### Calculated change in volume per atom and maximum gap near the Fermi level for point defects in crystals that contain sulfur

Here are change in volume per atom and maximum gap near the Fermi level for 17 point defects in crystals that contain sulfur. None of these are measured. They were calculated with rev-vdW-DF2 in VASP.

| crystal | crystal structure | defect | change in volume (%) | max. gap near the Fermi level (eV) |
|---|---|---|---|---|
| HfSnS4 | P-3m1 | Al-doped, cell of 24 atoms | -2.8 | 0.7 |
| Ga2In2Te3S | P3m1 | Cd-doped, cell of 32 atoms | -1.5 | 0.3 |
| Mo2Se3S | P3m1 | 16.7% As | -1.2 | 0.3 |
| GeSnS2 | Pmn2_1 | Cl-doped, cell of 32 atoms | -0.6 | 0.5 |
| Sb4Se3S3 | Pm | 8.33% As | -0.4 | 0.7 |
| WMoTe2S2 | P-6m2 | 12.5% I | -0.3 | 0.3 |
| Se5S | P1 | 4% Sb | 0.1 | 0.4 |
| WSeS | P-3m1 | Br-doped, cell of 24 atoms | 0.2 | 0.4 |
| GeS | Pnma | 6.25% In | 0.4 | 0.7 |
| W3MoSe6S2 | P3m1 | 16.7% Br | 0.8 | 0.4 |
| GaIn3Se2S2 | Pm | 12.5% Br | 0.8 | 0.4 |
| WS2 | P6_3/mmc | Br-doped, cell of 24 atoms | 1.0 | 0.6 |
| TiS3 | P2_1/m | Sc-doped, cell of 32 atoms | 1.3 | 0.3 |
| MnPS3 | C2/m | Cd-doped, cell of 30 atoms | 2.0 | 0.9 |
| ZrHfS4 | C2/m | 25% Bi | 2.1 | 0.8 |
| WMoS4 | P-6m2 | In-doped, cell of 24 atoms | 3.2 | 0.5 |
| MoS2 | P6_3/mmc | 12.5% Sb | 3.9 | 0.3 |

In this table, maximum gap near the Fermi level and change in volume per atom show no clear relation. The change in volume per atom ranges from -2.8 % for Al-doped HfSnS4 to 3.9 % for MoS2 with 12.5% Sb.